This table holds minimum optical phonon frequency, density and formation energy of 6 crystals of space group Pmmm. None of it is measured. I calculated everything with SevenNet-0 in SevenNet.

```
crystal      min. optical phonon at Γ (cm⁻¹)  density (g/cm³)  formation energy (eV/atom)
FeCoPd2                                   53             10.0                      0.0324
FeCoNi2                                  107              8.8                     -0.0124
FeCoPt2                                   75             15.5                     -0.1076
AlCuRh                                    38              6.6                     -0.3224
Cu2AuPd6Sn3                               27             11.2                     -0.3920
Ba3HfF10                                 -85              5.8                     -3.7780
```

The minimum optical phonon frequency and the formation energy tend to rise together in this table. FeCoNi2 and FeCoPd2 go against this. FeCoNi2 has the higher minimum optical phonon frequency (107 cm⁻¹ against 53 cm⁻¹), yet its formation energy is lower: -0.0124 eV/atom against 0.0324 eV/atom. FeCoNi2 has the highest minimum optical phonon frequency in the table, 107 cm⁻¹. Ba3HfF10 has the lowest, -85 cm⁻¹. Reading the table: a minus sign marks an imaginary frequency. I treat that as a sign that this form of the structure is unstable.